## Calculated defect formation energy, outward shift of the neighbours and maximum shift of a host atom for tin vacancies in crystals that contain selenium

For 10 tin vacancies in crystals that contain selenium, the defect formation energy, outward shift of the neighbours and maximum shift of a host atom given here were computed at the PBE+D3(BJ) level using VASP.

| crystal | crystal structure | defect | defect formation energy (eV) | mean outward shift of neighbours (Å) | max. shift of a host atom (Å) |
|---|---|---|---|---|---|
| PtSnSe3S | P3m1 | Sn vacancy, cell of 23 atoms | 3.915 | −0.006 | 0.1 |
| PtSnSe2S2 | P2/m | Sn vacancy, cell of 23 atoms | 3.974 | −0.013 | 0.4 |
| TiSn2Se6 | R-3 | Sn vacancy, cell of 35 atoms | 3.321 | −0.025 | 0.3 |
| Sn2SeS3 | P3m1 | Sn vacancy (next to 3 S and 3 Se), cell of 23 atoms | 2.832 | −0.046 | 1.0 |
| GeSnSe3S | P3m1 | Sn vacancy, cell of 23 atoms | 2.743 | −0.058 | 1.1 |
| Mo2Sn2SeS7 | Pm | Sn vacancy (next to 6 S), cell of 23 atoms | 1.751 | −0.068 | 0.2 |
| Pt2SnSe6 | P-3m1 | Sn vacancy, cell of 35 atoms | 3.261 | −0.087 | 0.3 |
| TaSnSe2S2 | P3m1 | Sn vacancy, cell of 23 atoms | 2.658 | −0.114 | 1.1 |
| SnSe2 | CdI2 type | Sn vacancy, −1% biaxial strain in the (0001) plane, cell of 26 atoms | 1.753 | −0.115 | 1.1 |
| ZrSnSe4 | P-3m1 | Sn vacancy, cell of 23 atoms | 3.056 | −0.265 | 1.5 |

The maximum shifts of a host atom and outward shifts of the neighbours broadly run against each other: where the maximum shift of a host atom is larger, the outward shift of the neighbours is mostly smaller. The trend does not hold for the Sn vacancy in PtSnSe2S2 and the Sn vacancy in Mo2Sn2SeS7. Although the maximum shift of a host atom of the Sn vacancy in PtSnSe2S2 is larger (0.4 Å compared with 0.2 Å), its outward shift of the neighbours of −0.013 Å is larger than the −0.068 Å of the Sn vacancy in Mo2Sn2SeS7. The defect energies are for neutral defects, with atoms exchanged with the pure elements.